## Calculated band gap and bulk modulus for crystals of three elements

I calculated the band gap and bulk modulus for 8 crystals of three elements with LDA, using the unnamed code, and put the results in the table below. Mean atomic mass is just worked out from the formula, so it isn't a computed result like the other columns.

| crystal | structure | band gap (eV) | bulk modulus (GPa) | mean atomic mass (u) |
|---|---|---|---|---|
| CsCaF3 | cubic perovskite | 7.3 | 65 | 46.00 |
| Cs2GeF6 | Fm-3m | 6.5 | 24 | 50.27 |
| Bi4Ge3O12 | I-43d | 3.6 | 65 | 65.57 |
| SnClF | Pnma | 3.0 | 24 | 57.72 |
| LiNbO3 | R-3c | 2.6 | 166 | 29.57 |
| NaNbO3 | Pm-3m | 1.7 | 206 | 32.78 |
| RbMnF3 | cubic perovskite | 0.9 | 83 | 39.48 |
| PbSnS2 | R-3m | 0.2 | 65 | 97.51 |

Split the table by whether the crystals contain oxygen: the 3 that do average 146 GPa in bulk modulus, the others 52 GPa. Crystals with a higher mean atomic mass mostly have a lower bulk modulus, though not in every case. PbSnS2 doesn't fit that tendency. Its mean atomic mass is higher than that of Cs2GeF6 (97.51 u against 50.27 u), yet its bulk modulus is higher (65 GPa against 24 GPa).